# Table of densities of states near the Fermi level for crystals that contain ruthenium

The table lists the densities of states near the Fermi level of 9 crystals that contain ruthenium, calculated with vdW-DF-cx in VASP 6.6.1. The geometries used here had been relaxed with r2SCAN. No calculation is needed for the mean atomic mass, which the formula fixes.

```
crystal	structure	mean atomic mass (u)	DOS within 0.2 eV of the Fermi level (states/eV per atom)
SrRuO3	I4/mcm	47	0.5
Sr2HfRuO6	C2/m	55	0.3
NiRu	P4/mmm	80	1.3
ZnRu2Ge	P4/mmm	85	1.0
ZrRuAs	P-62m	89	0.6
AlRu2W	Heusler	103	1.2
RuSn2	I4/mcm	113	0.7
PtRu	WC type	148	1.4
PtRu	P4/mmm	148	1.4
```

Where the mean atomic mass is higher, the density of states near the Fermi level is usually higher as well. RuSn2 runs against this: its mean atomic mass is higher than that of NiRu (113 u against 80 u), yet its density of states near the Fermi level is lower (0.7 states/eV per atom against 1.3 states/eV per atom).